The table lists distance to the site's neighbours, substitution energy and change in volume per atom for 8 copper-doped crystals that contain zinc, all calculated with PET-OMAD-S in UPET 0.3.1.

| crystal | crystal structure | defect | mean distance to neighbours (Å) | substitution energy (eV) | change in volume (%) |
|---|---|---|---|---|---|
| ZnCdSe2 | R3m | Cu-doped, cell of 28 atoms | 2.4141 | 1.404 | -0.998 |
| ZnPdP4 | Pc | Cu-doped, cell of 24 atoms | 2.5682 | 1.080 | -0.141 |
| Zn3CdSe4 | P-43m | Cu-doped, cell of 32 atoms | 2.3812 | 1.068 | -2.315 |
| ZnCdTe2 | P3m1 | Cu-doped, cell of 36 atoms | 2.5493 | 0.881 | -1.964 |
| ZnSnAs2 | I-42d | Cu-doped, cell of 32 atoms | 2.3553 | 0.709 | -0.823 |
| LaZn | CsCl type | Cu-doped, cell of 32 atoms | 3.1255 | 0.277 | -0.468 |
| SrZnPdSi2 | I-4m2 | Cu-doped, cell of 25 atoms | 2.4157 | -0.018 | -0.675 |
| LuZnInNi | F-43m | Cu-doped, cell of 32 atoms | 2.7694 | -0.055 | -0.510 |

Set side by side, change in volume per atom and distance to the site's neighbours mostly move in the same direction, a larger change in volume per atom going with a larger distance to the site's neighbours. Compared with Cu-doped ZnCdTe2, Cu-doped ZnSnAs2 has a larger change in volume per atom, -0.823 % against -1.964 %, and nevertheless a smaller distance to the site's neighbours, 2.3553 Å against 2.5493 Å. Of all entries, Cu-doped ZnPdP4 comes out with the largest change in volume per atom (-0.141 %) and Cu-doped Zn3CdSe4 with the smallest change in volume per atom (-2.315 %). All defects are taken as neutral. Energies refer to atoms exchanged with the pure elements.